Below are the elastic constant C11 and transverse speed of sound for 9 crystals that contain osmium, calculated with r2SCAN as implemented in the unnamed plane-wave code.

```
crystal       structure  C11 (GPa)  transverse speed of sound (km/s)
ThOs2       cubic Laves        261                             1.243
OsPb              P2_13        187                             1.605
Ba2AlOsSe6        Fm-3m         98                             1.935
Ba2AlOsS6         Fm-3m        126                             2.611
Ba2InOsO6         Fm-3m        286                             3.283
Ba2GaOsO6         Fm-3m        258                             3.319
Al2RhOs         Heusler        416                             3.562
OsS2               Pa-3        492                             4.011
OsO3          ReO3 type        623                             4.092
```

Of all the entries, OsO3 shows the highest elastic constant C11 (623 GPa) and Ba2AlOsSe6 the lowest (98 GPa). Crystals with a higher transverse speed of sound tend to have a higher elastic constant C11 as well, though the trend is not strict. This does not hold for Ba2AlOsS6 and ThOs2: the transverse speed of sound of Ba2AlOsS6 is higher (2.611 km/s compared with 1.243 km/s), but its elastic constant C11 is lower, 126 GPa against 261 GPa. Averaged over the 4 entries that contain barium, the elastic constant C11 is 192 GPa, while the remaining crystals average 396 GPa.